**Band gap, formation energy, volume per atom and static permittivity of crystals that contain indium**

For 10 crystals that contain indium, PBE calculations in the unnamed plane-wave code yield the band gap, formation energy, volume per atom and static permittivity shown in the table.

```
crystal            band gap (eV)  formation energy (eV/atom)  volume per atom (Å³)  static relative permittivity
Sc4Al3InN8 (C2/m)           1.07                      -1.258                  10.6                          55.6
Y2Sc3InN6 (C2/m)            0.73                      -1.410                  12.8                          62.3
Sc4InN5 (C2/m)              0.77                      -1.426                  11.8                          51.0
ScAl3In2N6 (Cm)             1.68                      -0.838                  13.0                          11.3
Al3Ga2InN6 (P1)             2.23                      -0.790                  11.8                          10.3
YAlInN3 (Cm)                1.96                      -0.847                  14.6                          12.4
ScAl2GaIn2N6 (Cm)           1.45                      -0.697                  13.2                          11.8
ScGa2InN4 (Pm)              1.45                      -0.550                  13.4                          12.7
Sc4AlInN6 (C2)              1.08                      -1.324                  11.3                          53.4
Al2GaInP4 (P-4m2)           1.61                      -0.472                  22.1                          11.9
```

The static permittivity ranges from 10.3 for Al3Ga2InN6 up to 62.3 for Y2Sc3InN6. The static permittivity and the band gap mostly move in opposite directions across the table.

Compare YAlInN3 and ScAl2GaIn2N6. The static permittivity of YAlInN3 is higher, 12.4 against 11.8, yet its band gap of 1.96 eV is larger than the 1.45 eV of ScAl2GaIn2N6. For the 4 crystals that contain gallium, the static permittivity averages 11.7. The rest average 41.0.